## Crystals that contain tantalum, calculated density and elastic constant C11

This section collects density and elastic constant C11 for 8 crystals that contain tantalum. All values are my own r2SCAN+D3(BJ) results from the unnamed code.

\begin{tabular}{lrr}
\hline
crystal & density (g/cm³) & C11 (GPa) \\
\hline
TaSe2 (P6\_3/mmc) & 8.427 & 169 \\
Sr3LiTaO6 (R-3c) & 5.922 & 194 \\
TaMoS4 (P-6m2) & 6.004 & 218 \\
NaTaO3 (R-3) & 6.628 & 237 \\
Ba2TaAlO6 (Fm-3m) & 7.647 & 280 \\
TaAs (I4\_1md) & 12.427 & 338 \\
TaP (I4\_1md) & 11.339 & 405 \\
TaNbC2 (P4/mmm) & 11.175 & 642 \\
\hline
\end{tabular}

- The elastic constant C11 is highest for TaNbC2 and lowest for TaSe2.
- I see a general tendency for density and elastic constant C11 to increase together.
- TaSe2 and TaMoS4 go against this: TaSe2 has the higher density of the two (8.427 g/cm³ against 6.004 g/cm³), yet its elastic constant C11 is lower (169 GPa against 218 GPa).
- Another case I noted: the density of TaAs is higher than that of TaNbC2 (12.427 g/cm³ and 11.175 g/cm³), while its elastic constant C11, at 338 GPa, is lower than the 642 GPa I obtained for TaNbC2.